Calculations with PBE in the unnamed code supply the effective hole mass and elastic constant C44 of 14 crystals of four elements, which the following table sets side by side.

| crystal | structure | hole mass (mₑ) | C44 (GPa) |
|---|---|---|---|
| SrHfAl2O6 | P4/mmm | 0.8 | 141.3 |
| Be3Cd3Se5S | P3m1 | 0.4 | 18.2 |
| KBa4P3O | I4/mcm | 0.8 | 17.3 |
| Zn2SiSnO6 | R3 | 2.2 | 10.5 |
| Zn2Cd2SeS3 | P3m1 | 0.3 | 18.7 |
| YScAlN3 | P3m1 | 0.4 | 112.9 |
| GaAuGeSe4 | I-4 | 0.2 | 23.4 |
| MgTi2GeO6 | R3 | 6.2 | 26.9 |
| Pb2BrClF2 | P4mm | 1.4 | 13.5 |
| YAlInN3 | P3m1 | 0.7 | 79.4 |
| ZnHgSiS4 | I-4 | 0.8 | 28.6 |
| Li2CdSiTe4 | I-4 | 0.4 | 15.5 |
| Ca2CdHgS4 | P3m1 | 0.4 | 5.7 |
| LaSc2AlO6 | R3 | 2.2 | 54.9 |

SrHfAl2O6 has the highest elastic constant C44 in the table, 141.3 GPa, while Ca2CdHgS4 has the lowest, 5.7 GPa. We find no obvious pattern linking the elastic constant C44 to the effective hole mass across the table. Split the table in two: 4 crystals contain aluminium and average an elastic constant C44 of 97.1 GPa, and the remaining ones average 17.8 GPa.